**Calculated density of states near the Fermi level, change in volume per atom and distance to the site's neighbours of point defects in crystals that contain nitrogen**

For 10 point defects in crystals that contain nitrogen, we worked out the density of states near the Fermi level, change in volume per atom and distance to the site's neighbours. The method was PBEsol, and the program was VASP. The table shows the values.

```
crystal,crystal structure,defect,DOS within 0.4 eV of the Fermi level (states/eV per atom),change in volume (%),mean distance to neighbours (Å)
TaNb2N3,P-6m2,"W-doped, cell of 24 atoms",0.097,-0.6,2.19
Hf3C2N,Immm,"Nb-doped, cell of 30 atoms",0.211,-0.7,2.27
Hf3NbN4,C2/m,8.33% Na,0.288,0.0,2.30
Nb2W3C2N3,P3m1,"O-doped, cell of 40 atoms",0.306,-0.1,2.24
Nb2MoN3,P-6m2,"Ta-doped, cell of 24 atoms",0.313,0.0,2.20
ZrN,rock salt,"As-doped, cell of 32 atoms",0.321,4.2,2.49
Ta3W3N4,P4mm,25% O,0.323,0.5,2.22
TiCrN2,P4/mmm,"Mn-doped, cell of 32 atoms",0.469,-0.1,2.08
TaNbN,P3m1,"Se-doped, cell of 27 atoms",0.478,3.9,2.45
HfTiN,Cmmm,"Na-doped, cell of 24 atoms",0.518,0.5,2.30
```

The change in volume per atom and the density of states near the Fermi level tend to rise together. A crystal with a larger change in volume per atom usually has a higher density of states near the Fermi level too. As-doped ZrN does not fit the trend when compared with Na-doped HfTiN. It has the larger change in volume per atom of the two (4.2 % and 0.5 %). However, its density of states near the Fermi level is lower (0.321 states/eV per atom and 0.518 states/eV per atom). Na-doped HfTiN has the highest density of states near the Fermi level in the table, at 0.518 states/eV per atom. W-doped TaNb2N3 has the lowest density of states near the Fermi level, at 0.097 states/eV per atom.